## Crystals that contain lead: formation energy, density and band gap

Below are calculated values of formation energy, density and band gap for 8 crystals that contain lead. The calculations used HSE06 in the unnamed plane-wave code.

| crystal | structure | formation energy (eV/atom) | density (g/cm³) | band gap (eV) |
|---|---|---|---|---|
| CoSnPb | Ima2 | 0.374 | 11.2 | 0.0 |
| SnPb6Te7 | R-3m | -0.441 | 7.8 | 1.0 |
| Sn2Pb3Se5 | R-3m | -0.520 | 7.3 | 0.3 |
| SnPb6S7 | R-3m | -0.538 | 7.2 | 0.6 |
| SnPb6Se7 | R-3m | -0.576 | 7.8 | 0.6 |
| ScTaPb2O6 | P2_1/c | -2.415 | 9.2 | 3.6 |
| Nb6PbO16 | Amm2 | -2.608 | 5.7 | 3.1 |
| Ca3PbF8 | Pm-3m | -3.639 | 4.5 | 6.5 |

Crystals with a larger band gap mostly have a lower formation energy. The tendency has exceptions. SnPb6Te7 has a larger band gap than SnPb6S7, at 1.0 eV against 0.6 eV. Yet its formation energy is higher, at -0.441 eV/atom against -0.538 eV/atom. Averaged over the 5 crystals that contain tin, the band gap is 0.5 eV. Averaged over all others, it is 4.4 eV.